**Tellurium vacancies: density of states near the Fermi level, outward shift of the neighbours and defect formation energy**

The table lists the density of states near the Fermi level, outward shift of the neighbours and defect formation energy of 8 tellurium vacancies, calculated with PBEsol in the unnamed code.

```
crystal     crystal structure                                                      defect  DOS within 0.4 eV of the Fermi level (states/eV per atom)  mean outward shift of neighbours (Å)  defect formation energy (eV)
Ga2In2Te5S                 Cm                 Te vacancy (next to 2 In), cell of 29 atoms                                                       0.13                                  -0.5                         0.681
LiTa2AgTe6               C2/m  Te vacancy (next to 2 Ag, 3 Ta and 7 Te), cell of 29 atoms                                                       0.33                                  -0.3                         1.654
Mo4Te6SeS                   –           Te vacancy (site 3 of 6), sheet, cell of 23 atoms                                                       0.39                                   0.0                         1.739
AuPd2Te6                P-31m                                Te vacancy, cell of 26 atoms                                                       0.52                                   0.0                         1.353
MnTe                NiAs type                                Te vacancy, cell of 35 atoms                                                       0.52                                  -0.6                         2.117
NbTe2                    C2/m                  Te vacancy (site 3 of 3), cell of 26 atoms                                                       0.53                                   0.0                         2.303
La4InTe3               I4/mmm                  Te vacancy (site 1 of 2), cell of 31 atoms                                                       0.61                                   0.0                         4.287
CoTe2                    Pnnm                                Te vacancy, cell of 23 atoms                                                       0.65                                   0.2                         1.584
```

The outward shift of the neighbours and the density of states near the Fermi level mostly increase together across the table. The trend fails for the Te vacancy in LiTa2AgTe6 against the Te vacancy in MnTe: the Te vacancy in LiTa2AgTe6 leads in outward shift of the neighbours (-0.3 Å against -0.6 Å), but its density of states near the Fermi level is lower (0.33 states/eV per atom against 0.52 states/eV per atom). The density of states near the Fermi level ranges from 0.13 states/eV per atom for the Te vacancy in Ga2In2Te5S up to 0.65 states/eV per atom for the Te vacancy in CoTe2.

The energies listed are for neutral defects, with the pure elements as the source and sink of atoms.